Computed minimum direct gap, electron affinity and ionisation energy for films with (100) faces that contain oxygen

Using VASP and r2SCAN, we obtained the minimum direct gap, electron affinity and ionisation energy of 8 films with (100) faces that contain oxygen, listed in the table that follows. We used structures that had previously been relaxed with PBEsol.

```
crystal,crystal structure,film,minimum direct gap (eV),electron affinity (eV),ionisation energy (eV)
Mg2CdO3(100),C2/m,19.8 Å,2.6,2.54,4.8
ZrHfO4(100),Pmmn,7.1 Å,4.1,2.05,6.1
AlIn2Cu3O6(100),–,"14 Å, O at the surface",0.4,5.45,5.9
Ca2SnO4(100),Pbam,8.6 Å,2.2,3.74,5.9
Al2O3(100),C2/m,22.9 Å,5.4,1.96,7.1
SnO2(100),–,"11 Å, O at the surface",1.6,6.42,7.6
SiO2(100),P4_12_12,10.1 Å,3.1,4.99,8.1
ZnSiO3(100),C2/m,11.8 Å,2.0,4.62,6.6
```

Al2O3(100) has the largest minimum direct gap in the table, at 5.4 eV, and AlIn2Cu3O6(100) has the smallest minimum direct gap, at 0.4 eV. Crystals with a larger minimum direct gap tend to have a smaller electron affinity, though not necessarily without exceptions. One departure concerns SiO2(100) and Ca2SnO4(100). With 3.1 eV, SiO2(100) has a larger minimum direct gap than Ca2SnO4(100) with 2.2 eV, but its electron affinity is larger: 4.99 eV compared with 3.74 eV.